### Substitution energy and density of states near the Fermi level in point defects in crystals that contain silicon, calculated values

The table lists 19 point defects in crystals that contain silicon. For each crystal it gives the substitution energy and density of states near the Fermi level. All values were calculated with PBE in CP2K.

```json
[
  {"crystal": "TaSiC2", "crystal structure": "R3m", "defect": "P-doped, cell of 28 atoms", "substitution energy (eV)": -0.4, "DOS within 0.4 eV of the Fermi level (states/eV per atom)": 0.32},
  {"crystal": "PdRuSi4", "crystal structure": "R-3m", "defect": "Ge-doped, cell of 24 atoms", "substitution energy (eV)": 0.4, "DOS within 0.4 eV of the Fermi level (states/eV per atom)": 0.37},
  {"crystal": "ZrTi3Si4", "crystal structure": "Cmc2_1", "defect": "Al-doped, cell of 32 atoms", "substitution energy (eV)": 0.8, "DOS within 0.4 eV of the Fermi level (states/eV per atom)": 0.42},
  {"crystal": "PtIrSi2", "crystal structure": "Pmn2_1", "defect": "Bi-doped, cell of 32 atoms", "substitution energy (eV)": 3.3, "DOS within 0.4 eV of the Fermi level (states/eV per atom)": 0.18},
  {"crystal": "NiSi", "crystal structure": "Pnma", "defect": "As-doped, cell of 32 atoms", "substitution energy (eV)": 0.8, "DOS within 0.4 eV of the Fermi level (states/eV per atom)": 0.31},
  {"crystal": "WSi2", "crystal structure": "I4/mmm", "defect": "Ge-doped, cell of 27 atoms", "substitution energy (eV)": 0.8, "DOS within 0.4 eV of the Fermi level (states/eV per atom)": 0.15},
  {"crystal": "WSi2C3", "crystal structure": "P3m1", "defect": "N-doped, cell of 48 atoms", "substitution energy (eV)": -1.2, "DOS within 0.4 eV of the Fermi level (states/eV per atom)": 0.31},
  {"crystal": "TiSi2", "crystal structure": "Fddd", "defect": "Al-doped, +1% biaxial strain in the (001) plane, cell of 36 atoms", "substitution energy (eV)": 0.3, "DOS within 0.4 eV of the Fermi level (states/eV per atom)": 0.39},
  {"crystal": "SiSn", "crystal structure": "P3m1", "defect": "Sb-doped, cell of 24 atoms", "substitution energy (eV)": 0.6, "DOS within 0.4 eV of the Fermi level (states/eV per atom)": 0.24},
  {"crystal": "BaSrSi4", "crystal structure": "P-3m1", "defect": "In-doped, cell of 24 atoms", "substitution energy (eV)": 0.2, "DOS within 0.4 eV of the Fermi level (states/eV per atom)": 0.28},
  {"crystal": "Si3Ge2C", "crystal structure": "Cm", "defect": "B-doped, cell of 36 atoms", "substitution energy (eV)": 0.4, "DOS within 0.4 eV of the Fermi level (states/eV per atom)": 0.08},
  {"crystal": "Si3Ge4Sn", "crystal structure": "R3m", "defect": "Ga-doped, cell of 32 atoms", "substitution energy (eV)": -0.3, "DOS within 0.4 eV of the Fermi level (states/eV per atom)": 0.09},
  {"crystal": "TiSi", "crystal structure": "Pnma", "defect": "Zr-doped, cell of 32 atoms", "substitution energy (eV)": -0.1, "DOS within 0.4 eV of the Fermi level (states/eV per atom)": 0.41},
  {"crystal": "SiGe6C", "crystal structure": "P3m1", "defect": "Mn-doped, cell of 32 atoms", "substitution energy (eV)": 1.4, "DOS within 0.4 eV of the Fermi level (states/eV per atom)": 0.15},
  {"crystal": "Si3C2", "crystal structure": "R-3m", "defect": "N-doped, cell of 40 atoms", "substitution energy (eV)": -0.1, "DOS within 0.4 eV of the Fermi level (states/eV per atom)": 0.18},
  {"crystal": "Mo5Si3", "crystal structure": "P6_3/mcm", "defect": "Cr-doped, cell of 32 atoms", "substitution energy (eV)": 0.4, "DOS within 0.4 eV of the Fermi level (states/eV per atom)": 0.80},
  {"crystal": "SrAg2Si2", "crystal structure": "I4/mmm", "defect": "Ge-doped, cell of 25 atoms", "substitution energy (eV)": -0.1, "DOS within 0.4 eV of the Fermi level (states/eV per atom)": 0.30},
  {"crystal": "WSiGe", "crystal structure": "Pmmn", "defect": "As-doped, cell of 24 atoms", "substitution energy (eV)": 0.4, "DOS within 0.4 eV of the Fermi level (states/eV per atom)": 0.25},
  {"crystal": "CoCuSi4", "crystal structure": "R-3m", "defect": "Ge-doped, +4.5% biaxial strain in the (0001) plane, cell of 24 atoms", "substitution energy (eV)": 0.4, "DOS within 0.4 eV of the Fermi level (states/eV per atom)": 0.34}
]
```

Cr-doped Mo5Si3 has the highest density of states near the Fermi level in the table, at 0.80 states/eV per atom. B-doped Si3Ge2C has the lowest, at 0.08 states/eV per atom. There is no clear trend of the density of states near the Fermi level with the substitution energy in this table.